### Computed minimum direct gap, ionisation energy and electron affinity across films with (10-10) faces

Calculations with SCAN, carried out in VASP, give the minimum direct gap, ionisation energy and electron affinity of the 14 films with (10-10) faces listed below. Prior to the calculations reported here, each structure was relaxed with PBEsol.

```
crystal,crystal structure,film,minimum direct gap (eV),ionisation energy (eV),electron affinity (eV)
BP(10-10),wurtzite,11.0 Å,1.80,5.23,4.471
KTlCl2(10-10),P-3m1,15.0 Å,4.13,6.39,2.261
BN(10-10),–,"9 Å, B at the surface",5.17,6.60,2.367
AlSb(10-10),wurtzite,15.1 Å,1.27,5.01,3.850
CdPbS2(10-10),R-3m,4.6 Å,1.86,5.39,3.828
AlN(10-10),wurtzite,16.2 Å,3.31,5.88,2.707
SiGe(10-10),wurtzite,"6.8 Å, H-capped",1.30,4.75,3.466
SiC(10-10),wurtzite,"16.0 Å, H-capped",3.33,5.13,2.229
Al6SbAs5(10-10),P31m,6.1 Å,1.26,5.47,4.516
AlAs(10-10),wurtzite,6.9 Å,2.06,5.64,3.807
LiIO3(10-10),P6_3,18.7 Å,3.89,6.76,2.917
Ge(10-10),P6_3/mmc,"13.9 Å, H-capped",0.69,4.37,3.743
HgS(10-10),P3_221,11.9 Å,1.84,6.17,4.370
ScAl5SeC3S2(10-10),–,"10 Å, Sc at the surface",1.86,3.46,1.651
```

Among these crystals, the largest minimum direct gap belongs to BN(10-10) (5.17 eV) and the smallest minimum direct gap to Ge(10-10) (0.69 eV). A tendency can be seen for the minimum direct gap to be larger in crystals whose ionisation energy is higher. An exception to the tendency is found in Al6SbAs5(10-10) and ScAl5SeC3S2(10-10), where the ionisation energy is higher for Al6SbAs5(10-10) (5.47 eV versus 3.46 eV) while the minimum direct gap of Al6SbAs5(10-10) is smaller (1.26 eV versus 1.86 eV).